The table below lists the minimum direct gap, electron affinity and ionisation energy of 10 films that contain aluminium. All values were calculated with HSE06@PBE in GPAW. Before these calculations, the crystal structures had been relaxed with PBEsol.

```
crystal,crystal structure,film,minimum direct gap (eV),electron affinity (eV),ionisation energy (eV)
Na3AlGeSe(010),Ima2,20.6 Å,1.194,1.91,2.9
Al4Ga2Sb3P3(11-20),–,"9 Å, P at the surface",1.212,4.13,5.3
AlGaIn2As4(010),Cm,10.4 Å,1.570,3.95,5.4
AlGaSbAs(11-20),P3m1,6.2 Å,1.410,4.42,5.4
AlGa2AsP2(100),I-4m2,7.8 Å,2.384,3.90,5.7
AlGaIn2P4(010),Cm,10.0 Å,2.378,3.70,5.8
Al5As2P3(100),Imm2,5.9 Å,1.178,4.98,5.9
Li4TaAlO6(010),Amm2,10.3 Å,5.465,1.15,6.4
LiAlO2(11-20),R-3m,8.4 Å,5.178,1.96,7.1
TaAlO4(010),C2/c,10.0 Å,5.179,3.10,8.2
```

The ionisation energy and the minimum direct gap tend to go together here. In most cases, a crystal whose ionisation energy is higher also has a minimum direct gap that is larger, although there can be exceptions. We can see an exception when we compare Al5As2P3(100) with AlGaIn2As4(010). Al5As2P3(100) has the higher ionisation energy (5.9 eV against 5.4 eV), and yet its minimum direct gap of 1.178 eV is smaller than the 1.570 eV of AlGaIn2As4(010). Taking the mean minimum direct gap over the 3 crystals that contain oxygen gives 5.274 eV. For the remaining crystals, the mean is 1.618 eV. Of all the crystals in the table, Li4TaAlO6(010) has the largest minimum direct gap, at 5.465 eV, and Al5As2P3(100) has the smallest minimum direct gap, at 1.178 eV.